The table lists density and volume per atom for 9 crystals of two elements, calculated with PBE in VASP. The mean atomic mass follows directly from each formula and is not an output of the calculations.

| crystal | structure | density (g/cm³) | mean atomic mass (u) | volume per atom (Å³) |
|---|---|---|---|---|
| Y3As | Cu3Au type | 5.57 | 85.41 | 25.45 |
| Hf4Cd | Im-3m | 10.32 | 165.27 | 26.59 |
| BC | Ima2 | 2.53 | 11.41 | 7.49 |
| HfC2 | fluorite | 8.97 | 67.50 | 12.50 |
| Be4S | Cm | 2.03 | 13.62 | 11.16 |
| Mg7Se | I4/mmm | 2.27 | 31.14 | 22.74 |
| Hf3Br | Im-3m | 10.92 | 153.84 | 23.39 |
| KAl | Fd-3m | 1.93 | 33.04 | 28.45 |
| Si2B3 | P-3m1 | 3.11 | 17.72 | 9.45 |

No crystal in the table exceeds Hf3Br in density (10.92 g/cm³), and none falls below KAl (1.93 g/cm³). On the whole, the density is higher for crystals whose mean atomic mass is higher. The tendency fails for KAl compared with BC. Its mean atomic mass is higher (33.04 u against 11.41 u), but its density is lower (1.93 g/cm³ against 2.53 g/cm³). More volume per atom makes KAl less dense than BC even though its atoms are heavier. The volumes per atom are 28.45 Å³ and 7.49 Å³.

PBE usually gives volumes slightly larger than measured, and so densities slightly too low.